## Films with (11-20) faces and their minimum direct gap, ionisation energy and surface energy

The following table gives the minimum direct gap, ionisation energy and surface energy of 18 films with (11-20) faces, as calculated with PBE in Quantum ESPRESSO 7.5.

| crystal | crystal structure | film | minimum direct gap (eV) | ionisation energy (eV) | surface energy (J/m²) |
|---|---|---|---|---|---|
| Ca2PI(11-20) | R-3m | 12.9 Å | 1.562 | 3.90 | 0.68 |
| Sn2Pb3SeS4(11-20) | R3m | 8.5 Å | 1.180 | 4.48 | 0.18 |
| GeSn3C2(11-20) | P3m1 | 3.8 Å | 0.728 | 4.75 | 0.59 |
| InAlSb2(11-20) | R3m | 9.1 Å | 1.011 | 4.75 | 0.41 |
| Al3GaSb4(11-20) | R3m | 8.8 Å | 1.180 | 4.79 | 0.52 |
| Cd2AgAuSb2(11-20) | R3m | 4.7 Å | 1.240 | 4.84 | 0.26 |
| Ga3Sb2As(11-20) | P3m1 | 4.3 Å | 1.389 | 4.95 | 0.35 |
| AlB2P3(11-20) | P3m1 | 6.8 Å | 0.808 | 5.39 | 0.86 |
| AgInTe2(11-20) | R3m | 4.7 Å | 1.474 | 5.39 | 0.14 |
| ZnSiN2(11-20) | R-3m | 5.7 Å | 1.135 | 5.40 | 1.17 |
| Cd4Te3Se(11-20) | R3m | 9.2 Å | 1.308 | 5.40 | 0.19 |
| Al2GaAsP2(11-20) | P3m1 | 3.9 Å | 2.121 | 5.74 | 0.60 |
| BeTe(11-20) | wurtzite | 4.0 Å | 2.901 | 5.91 | 0.30 |
| MgSiO3(11-20) | R3c | 9.8 Å | 3.454 | 6.46 | 0.96 |
| AlInO3(11-20) | R3m | 6.6 Å | 1.572 | 6.48 | 1.13 |
| Li4BrCl3(11-20) | R-3m | 3.7 Å | 4.934 | 6.86 | 0.18 |
| NaBiF4(11-20) | R-3m | 4.1 Å | 4.400 | 6.87 | 0.21 |
| PbSbAsO6(11-20) | P312 | 10.4 Å | 2.432 | 7.20 | 0.70 |

A tendency was apparent for the minimum direct gap to be larger in crystals whose ionisation energy was higher. An exception to this tendency was AlB2P3(11-20): its ionisation energy was higher than that of Ca2PI(11-20) (5.39 eV against 3.90 eV), yet its minimum direct gap was smaller (0.808 eV against 1.562 eV). Averaged over the 3 crystals that contain oxygen, the ionisation energy was 6.71 eV, compared with 5.29 eV for the remaining crystals. Of the crystals in the table, PbSbAsO6(11-20) had the highest ionisation energy, at 7.20 eV, and Ca2PI(11-20) the lowest, at 3.90 eV.